# Crystals of space group Cmcm that contain selenium compared by net spin moment per atom and formation energy

The values below are calculated with PBEsol in GPAW and cover the net spin moment per atom and formation energy of 7 crystals of space group Cmcm that contain selenium.

| crystal | net moment per atom (μB) | formation energy (eV/atom) |
|---|---|---|
| SrCoSeO | 0.66 | -1.37 |
| CaCoSeO | 0.41 | -1.32 |
| VSe | 0.00 | -0.60 |
| CuSeO4 | 0.17 | -0.56 |
| CoPbSeO | 0.72 | -0.45 |
| CrHSe2 | 0.75 | -0.26 |
| MnHSe2 | 0.78 | -0.20 |

The formation energy and the net spin moment per atom follow a common tendency, with a higher formation energy generally going with a larger net spin moment per atom. Compared with SrCoSeO, VSe has a higher formation energy (-0.60 eV/atom against -1.37 eV/atom) but a smaller net spin moment per atom (0.00 μB against 0.66 μB), contrary to the trend. The largest net spin moment per atom belongs to MnHSe2, with 0.78 μB. At the other end, the net spin moment per atom of VSe is smallest, with 0.00 μB.